Crystals of two elements compared by formation energy, mean nearest-neighbour distance and density

Calculated values of formation energy, mean nearest-neighbour distance and density for 6 crystals of two elements follow. All runs used PBEsol in VASP.

```
crystal           formation energy (eV/atom)  mean nearest-neighbour distance (Å)  density (g/cm³)
Nb2S5 (Pmm2)                          −0.624                                 2.33             3.72
TiCr2 (P6_3/mmc)                      −0.097                                 2.50             6.48
GePb2 (I-4m2)                          0.315                                 2.80             7.73
Zn7Mo (Fm-3m)                         −0.008                                 2.71             8.13
AgPb3 (Fm-3m)                          0.145                                 3.26            11.38
NbW5 (Cmmm)                           −0.033                                 2.73            17.56
```

Density and mean nearest-neighbour distance mostly rise together here. Compare Zn7Mo and GePb2: the density is 8.13 g/cm³ against 7.73 g/cm³, the mean nearest-neighbour distance 2.71 Å against 2.80 Å, so Zn7Mo combines a higher density with a mean nearest-neighbour distance that is smaller. The density ranges from 3.72 g/cm³ for Nb2S5 to 17.56 g/cm³ for NbW5.